## Crystals of space group I-42m: formation energy, band gap and lattice parameter a

Here we consider 6 crystals of space group I-42m and report their formation energy, band gap and lattice parameter a, which were calculated at the PBE+D3 level with CP2K.

```
crystal     formation energy (eV/atom)  band gap (eV)  a (Å)
SrSn2PbO6                        -1.74          1.064  5.758
CaSn2PbO6                        -1.73          1.125  5.694
BaSn2PbO6                        -1.72          0.940  5.855
Li2HgSiTe4                       -0.45          0.832  6.226
Ag2HgSiTe4                       -0.06          0.000  6.337
Au2HgSiTe4                        0.00          0.000  6.380
```

Crystals with a larger lattice parameter a tend to have a smaller band gap. When one element is replaced by the next down its group of the periodic table, the band gap falls at each step: CaSn2PbO6 1.125 eV, SrSn2PbO6 1.064 eV, BaSn2PbO6 0.940 eV.